# Calculated mean nearest-neighbour distance and elastic constant C44 for crystals of space group P3m1

For 9 crystals of space group P3m1, the table gives the mean nearest-neighbour distance and elastic constant C44 as calculated with PET-OMAD-S+D3(BJ) in UPET.

```
crystal	mean nearest-neighbour distance (Å)	C44 (GPa)
AlGa2As3	2.428	32
CdZnS2	2.351	19
AlGa2Sb3	2.617	23
AlGa2N3	1.907	90
Si5GeC6	1.882	146
Ga2InSb3	2.643	20
YAgSe2	2.605	9
Si5SnC6	1.890	120
AlGa2P3	2.336	38
```

- On the whole, the mean nearest-neighbour distance is smaller where the elastic constant C44 is higher.
- Compare AlGa2Sb3 and CdZnS2: the elastic constant C44 of AlGa2Sb3 is higher (23 GPa against 19 GPa), but its mean nearest-neighbour distance is larger (2.617 Å against 2.351 Å).
- Likewise, Ga2InSb3 has a higher elastic constant C44 than YAgSe2 (20 GPa against 9 GPa), yet its mean nearest-neighbour distance is larger, at 2.643 Å against 2.605 Å.
- Of all entries, Si5GeC6 has the highest elastic constant C44 (146 GPa) and YAgSe2 the lowest elastic constant C44 (9 GPa).